Films with (001) faces that contain silicon: calculated work function and density of states near the Fermi level

The following table summarizes calculated work function and density of states near the Fermi level for 14 films with (001) faces that contain silicon. The calculations employed PBE as implemented in VASP. The crystal structures were relaxed beforehand with PBEsol.

```
crystal            crystal structure                     film  work function (eV)  DOS within 0.2 eV of the Fermi level (states/eV per atom)
TiPdSi2(001)                  P2_1/m                   13.7 Å                4.88                                                      0.559
PdSi(001)                       Pnma                   12.2 Å                4.57                                                      0.402
HfTa2Si6(001)                   C222                   19.9 Å                4.15                                                      0.391
Si3Sn(001)                      Pmma         11.4 Å, H-capped                3.87                                                      0.049
ZrSiGe(001)                     C2/c                   11.3 Å                3.50                                                      0.480
IrSi(001)                       Pnma                   12.5 Å                4.79                                                      0.464
CoNiSi4(001)                    C2/m                   12.9 Å                4.99                                                      0.367
Ta3Pt2Si2Ge2(001)                  –  13 Å, Pt at the surface                4.83                                                      0.580
ScSi(001)                       Cmcm                   10.9 Å                3.69                                                      0.541
TiSi2(001)                      Cmcm                    7.1 Å                4.43                                                      0.455
CaSi(001)                       Cmcm                    5.8 Å                3.49                                                      1.089
CrFe2MoSi4(001)                    –   9 Å, Cr at the surface                4.10                                                      0.724
CoNiSi2(001)                    P2_1                   13.3 Å                4.75                                                      0.481
TiSi(001)                       Pnma                    5.0 Å                4.31                                                      1.231
```

The density of states near the Fermi level ranges from 0.049 states/eV per atom for Si3Sn(001) to 1.231 states/eV per atom for TiSi(001). No consistent trend connects the work function with the density of states near the Fermi level in the present data. The work function of ZrSiGe(001) (3.50 eV) is close to that of CaSi(001) (3.49 eV), whereas their density of states near the Fermi level values, 0.480 states/eV per atom and 1.089 states/eV per atom, are distinctly different.